For 9 crystals of space group P-6m2 that contain molybdenum, the table reports densities of states near the Fermi level as obtained from calculations with PBE. These calculations were carried out in VASP. Before these calculations, all structures had been relaxed with PBEsol. Mean atomic masses are fixed by the composition. They do not depend on the calculations.

| crystal | DOS within 0.2 eV of the Fermi level (states/eV per atom) | mean atomic mass (u) |
|---|---|---|
| TiMoC2 | 0.398 | 41.96 |
| TiMoSi2 | 0.514 | 50.00 |
| Ru6WMo | 0.991 | 110.78 |
| ZrMoN2 | 0.254 | 53.80 |
| WMoN2 | 0.518 | 76.95 |
| RhMo3 | 0.999 | 97.69 |
| HfMoN2 | 0.609 | 75.61 |
| NbMoN2 | 0.446 | 54.22 |
| WMo3N4 | 0.355 | 65.96 |

At 0.999 states/eV per atom, the density of states near the Fermi level of RhMo3 is the highest in the set. At 0.254 states/eV per atom, that of ZrMoN2 is the lowest. Crystals with a higher mean atomic mass tend to have a higher density of states near the Fermi level. One exception concerns WMo3N4 and TiMoSi2. Of the two, WMo3N4 has the higher mean atomic mass, at 65.96 u compared with 50.00 u. Its density of states near the Fermi level of 0.355 states/eV per atom is nevertheless lower than the 0.514 states/eV per atom found for TiMoSi2. Averaged over the 5 crystals that contain nitrogen, the density of states near the Fermi level is 0.436 states/eV per atom. For the rest of the table the mean is 0.726 states/eV per atom.